## Density of states near the Fermi level, formation energy and volume per atom of crystals that contain niobium

For this part of the report we calculated the density of states near the Fermi level, formation energy and volume per atom of 14 crystals that contain niobium using r2SCAN in VASP, and the results are collected in the table.

```
crystal           DOS within 0.2 eV of the Fermi level (states/eV per atom)  formation energy (eV/atom)  volume per atom (Å³)
Ta3Nb2N5 (Amm2)                                                        0.04                       −1.37                10.838
TaNb2VN4 (P3m1)                                                        0.09                       −1.33                10.323
NbNCl (Pmn2_1)                                                         0.35                       −1.20                20.310
Ta2NbMoP4 (P3m1)                                                       0.30                       −0.94                15.489
HfTiNb2C4 (R3m)                                                        0.28                       −0.91                11.277
HfTaNb2C4 (Cmmm)                                                       0.31                       −0.85                11.480
Nb2MoCN2 (P-6m2)                                                       0.29                       −0.79                10.798
Ta2NbC3 (P-3m1)                                                        0.31                       −0.72                11.185
TaNb2C3 (Immm)                                                         0.32                       −0.71                11.216
NbAsP (C2/m)                                                           0.11                       −0.69                17.025
TaNbS5 (I4mm)                                                          0.42                       −0.62                34.091
Nb2Se5 (I4/mmm)                                                        0.50                       −0.39                39.688
TaNb4Ru5 (P2/m)                                                        0.62                       −0.33                15.803
ZrNbZn2 (Amm2)                                                         0.94                       −0.11                17.487
```

When we compare the volume per atom with the density of states near the Fermi level, we see that a larger volume per atom usually comes with a higher density of states near the Fermi level. NbAsP and TaNb2C3 depart from this pattern. The volume per atom is larger for NbAsP (17.025 Å³) than for TaNb2C3 (11.216 Å³), yet the density of states near the Fermi level of NbAsP, at 0.11 states/eV per atom, is lower than the 0.32 states/eV per atom found for TaNb2C3. For the 5 crystals in the table that contain carbon, the mean volume per atom comes to 11.191 Å³. For all the others it is 20.117 Å³.

Keep in mind that these calculations cannot show whether every one of these crystals can be made. Some are only known on paper.